**Minimum direct gap and effective electron mass of crystals of four elements**

We calculated the minimum direct gap and effective electron mass of 9 crystals of four elements with SCAN in VASP. The results are collected in the table below. The structures used here are not relaxed with the same method. They were relaxed earlier with r2SCAN. The column with the mean atomic mass was not calculated. It is obtained from the formula of each crystal.

| crystal | minimum direct gap (eV) | electron mass (mₑ) | mean atomic mass (u) |
|---|---|---|---|
| LaScB2Se6 (R-3) | 2.1 | 1.054 | 68 |
| SrZr2PbO6 (P4/mmm) | 3.4 | 0.829 | 57 |
| Zr2HfSiO8 (C2/m) | 3.0 | 0.726 | 43 |
| ZrSiGeO6 (P2) | 5.2 | 0.680 | 32 |
| LaYSc2O6 (P4/mmm) | 3.0 | 0.618 | 41 |
| ZrSi3Ge2N8 (Pm) | 2.9 | 0.518 | 31 |
| ZrTiGe2O6 (I4mm) | 3.0 | 0.435 | 38 |
| MgAl2SnO6 (R32) | 2.2 | 0.355 | 29 |
| Si6Ge3Sn3N16 (P1) | 3.1 | 0.339 | 35 |

The effective electron mass and the mean atomic mass tend to rise together: a larger effective electron mass usually goes with a higher mean atomic mass. Compare ZrSiGeO6 and ZrTiGe2O6. ZrSiGeO6 has the larger effective electron mass, 0.680 mₑ against 0.435 mₑ. Its mean atomic mass, however, is lower: 32 u against 38 u. Likewise, ZrSi3Ge2N8 does not follow the tendency when set against Si6Ge3Sn3N16. With 0.518 mₑ, ZrSi3Ge2N8 has the larger effective electron mass, while Si6Ge3Sn3N16 has 0.339 mₑ. The mean atomic mass of ZrSi3Ge2N8, however, is lower: 31 u, where Si6Ge3Sn3N16 has 35 u. If we take the 4 crystals that contain germanium, their average effective electron mass is 0.493 mₑ. The remaining crystals average 0.716 mₑ.